Crystals of three elements: volume per atom and density

Calculations with SevenNet-0+D3(BJ) in SevenNet 0.13.0 give the volume per atom and density of the 13 crystals of three elements shown in the table. The column for mean atomic mass reflects the formula alone, not the calculations.

| crystal | mean atomic mass (u) | volume per atom (Å³) | density (g/cm³) |
|---|---|---|---|
| CaCO3 (R-3c) | 20.02 | 12.4 | 2.7 |
| TiSi3O8 (C2) | 21.68 | 16.9 | 2.1 |
| V2Zn3O8 (Cmce) | 32.77 | 11.4 | 4.8 |
| GeSnO4 (P-42_1m) | 42.56 | 10.9 | 6.5 |
| ZnSnN2 (R3m) | 53.03 | 13.7 | 6.4 |
| KTaO3 (cubic perovskite) | 53.61 | 12.9 | 6.9 |
| BaCu2O2 (I4_1/amd) | 59.28 | 16.4 | 6.0 |
| SrBi2O6 (P-31m) | 66.84 | 16.2 | 6.9 |
| MoSeS (R3m) | 68.99 | 18.5 | 6.2 |
| Ba2Bi2O5 (P2_1/c) | 85.85 | 18.8 | 7.6 |
| AlGa5Sb6 (P3m1) | 92.18 | 28.8 | 5.3 |
| HfSeS (P2/m) | 96.51 | 22.8 | 7.0 |
| WSeS (P3m1) | 98.29 | 18.7 | 8.7 |

Mean atomic mass and volume per atom tend to rise together, a higher mean atomic mass mostly going with a larger volume per atom. The tendency does not hold for KTaO3 and TiSi3O8: the mean atomic mass of KTaO3 is higher (53.61 u against 21.68 u), while its volume per atom is smaller (12.9 Å³ against 16.9 Å³). A second deviation occurs between GeSnO4 and CaCO3, where the higher mean atomic mass belongs to GeSnO4 (42.56 u against 20.02 u) but the volume per atom of GeSnO4, 10.9 Å³, is smaller than that of CaCO3, 12.4 Å³.